For 9 crystals that contain selenium, the table gives the effective electron mass and minimum direct gap, as calculated with PBE in CP2K. Structures: relaxed with PBEsol before these calculations. The column of mean atomic mass is derived from the formula alone.

\begin{tabular}{lrrrr}
\hline
crystal & structure & mean atomic mass (u) & electron mass (mₑ) & minimum direct gap (eV) \\
\hline
Cd5TeSe4 & I-4m2 & 100.6 & 0.053 & 0.466 \\
Cd6Te5Se & P3m1 & 116.0 & 0.064 & 0.481 \\
Zn2TeSe & Pmn2\_1 & 84.3 & 0.091 & 0.852 \\
Mg5TeSe4 & I-4m2 & 56.5 & 0.193 & 2.059 \\
Mg5SeS4 & R3m & 32.9 & 0.238 & 2.611 \\
Ba2Bi2Se3O2 & C2/m & 106.8 & 0.344 & 1.356 \\
SnSeO4 & Cmmm & 43.6 & 0.440 & 1.510 \\
BaPSe3 & P2\_1/c & 81.0 & 0.890 & 2.165 \\
ZnSeO3 & Pbca & 38.5 & 0.938 & 4.056 \\
\hline
\end{tabular}

- Minimum direct gap and effective electron mass mostly rise together: a larger minimum direct gap usually means a larger effective electron mass.
- This does not hold for Mg5TeSe4 and Ba2Bi2Se3O2. The minimum direct gap of Mg5TeSe4, 2.059 eV, exceeds the 1.356 eV of Ba2Bi2Se3O2, but the effective electron mass of Mg5TeSe4 is smaller: 0.193 mₑ against 0.344 mₑ.
- The tendency fails for Mg5SeS4 and SnSeO4 too: with 2.611 eV against 1.510 eV, Mg5SeS4 has the larger minimum direct gap, but with 0.238 mₑ against 0.440 mₑ, its effective electron mass is smaller than that of SnSeO4.
- Average effective electron mass of the 4 crystals that contain tellurium: 0.100 mₑ. Of the others: 0.570 mₑ.
- ZnSeO3 has the largest effective electron mass in the table, 0.938 mₑ, and Cd5TeSe4 the smallest, 0.053 mₑ.